The table below lists the minimum direct gaps of 9 crystals that contain lead, calculated with PW91 in Quantum ESPRESSO 7.5. The calculations start from structures that had been relaxed beforehand with PBEsol. The mean atomic mass follows from the formula, so it is not a calculated result.

```
crystal,mean atomic mass (u),minimum direct gap (eV)
Pb2SeS (P4/nmm),131.36,0.249
Pb2SeS (R-3m),131.36,0.289
PbS (rock salt),119.63,0.312
Cs2SnPbBr3Cl3 (Pmmm),93.78,0.944
MgPbSeS (R3m),85.63,1.161
PbZrO3 (Pnma),69.28,2.726
PbZrO3 (P4mm),69.28,2.693
Zn3PbS4 (P3m1),66.45,1.296
HfAl2PbO6 (P4/mmm),53.56,3.119
```

HfAl2PbO6 shows the largest minimum direct gap in the table (3.119 eV), while the smallest belongs to Pb2SeS (P4/nmm) (0.249 eV). In general, the minimum direct gap tends to be smaller where the mean atomic mass is higher, though not in every case. For PbZrO3 (Pnma) (mean atomic mass 69.28 u, minimum direct gap 2.726 eV) and Zn3PbS4 (mean atomic mass 66.45 u, minimum direct gap 1.296 eV), the tendency fails: the higher mean atomic mass belongs to PbZrO3 (Pnma), yet its minimum direct gap is larger. The 3 crystals that contain oxygen have a mean minimum direct gap of 2.846 eV, and the others one of 0.709 eV.

Whether each of these crystals can actually be made is not decided by such calculations, and some exist only on paper.